## Crystals of three elements, calculated Young's moduli

For 20 crystals of three elements, the Young's moduli were calculated at the SevenNet-0 level in SevenNet. The results are tabulated below. No calculation was needed for the mean atomic mass, which followed from the formula.

```
crystal            Young's modulus (GPa)  mean atomic mass (u)
Ti4C3N (Pm-3m)                       396                    30
ZrMoN2 (Pmm2)                        291                    54
ZrGeO4 (Cmmm)                        249                    38
Ti5Cr2N7 (C2/m)                      226                    32
Ta2NbP3 (Amm2)                       208                    91
HfGeO4 (P4/nbm)                      191                    53
W2MoSi6 (C2/m)                       169                    70
Si3SnC2 (P3m1)                        85                    38
MgWO4 (Cmcm)                          80                    45
AlGa4As5 (Imm2)                       72                    68
ZrSiS4 (I4_1/amd)                     70                    41
NiPdGe2 (P2_1/c)                      57                    78
GaBi3O6 (R3)                          50                    79
Cd2SeS (P-4m2)                        38                    84
Mg3Te2Se (I-4m2)                      37                    68
Cd4SeS3 (P-43m)                       33                    78
MgCdTe2 (P-4m2)                       30                    98
CuAu5Sn6 (P-3m1)                      28                   147
VAlBi (P3_112)                        27                    96
Rb2Ba3Sr3 (R3m)                       15                   106
```

A higher Young's modulus mostly went together with a lower mean atomic mass. The trend did not hold for Ta2NbP3 compared with Mg3Te2Se. Although Ta2NbP3 had the higher Young's modulus (208 GPa versus 37 GPa), its mean atomic mass (91 u) was higher than that of Mg3Te2Se (68 u). The mean Young's modulus was 304 GPa among the 3 crystals that contain nitrogen and 85 GPa among the rest. Ti4C3N came out with the highest Young's modulus, 396 GPa. At the other end, Rb2Ba3Sr3 gave 15 GPa.